The distance to the site's neighbours and change in volume per atom reported here for 11 point defects in crystals that contain sulfur are calculated values. They were obtained with UPET, using PET-OMAD-S.

| crystal | crystal structure | defect | mean distance to neighbours (Å) | change in volume (%) |
|---|---|---|---|---|
| SnPb3S4 | P4/mmm | 25% Bi | 3.049 | 7.2 |
| TiS2 | I4_1/amd | Sb-doped, cell of 24 atoms | 2.568 | 4.5 |
| PdPtS2 | Pmm2 | In-doped, cell of 24 atoms | 2.578 | 3.0 |
| Zn3SeS2 | R3m | 8.33% Cl | 2.571 | 1.3 |
| Cu2S | I4_1/amd | Cl-doped, +0.75% biaxial strain in the (001) plane, cell of 24 atoms | 2.363 | 1.1 |
| LaMo6S8 | R-3 | Se-doped, cell of 30 atoms | 2.586 | 0.9 |
| CdSbS2Br | C2/m | Na-doped, cell of 30 atoms | 2.804 | 0.0 |
| Ag3AsS4 | Pmn2_1 | Ge-doped, cell of 32 atoms | 2.230 | −0.3 |
| MgCdTeS | R3m | Ga-doped, cell of 28 atoms | 2.446 | −0.6 |
| CdZnS2 | P-4m2 | Al-doped, cell of 32 atoms | 2.292 | −1.0 |
| Zn2CdS3 | P3m1 | Cu-doped, cell of 36 atoms | 2.253 | −2.2 |

Where the distance to the site's neighbours is larger, the change in volume per atom is mostly larger too. An exception to this trend is Na-doped CdSbS2Br: its distance to the site's neighbours is larger than that of Sb-doped TiS2 (2.804 Å vs 2.568 Å), yet its change in volume per atom is smaller (0.0 % vs 4.5 %). The mean change in volume per atom amounts to −1.0 % for the 4 crystals that contain cadmium and to 2.5 % for all other crystals in the table.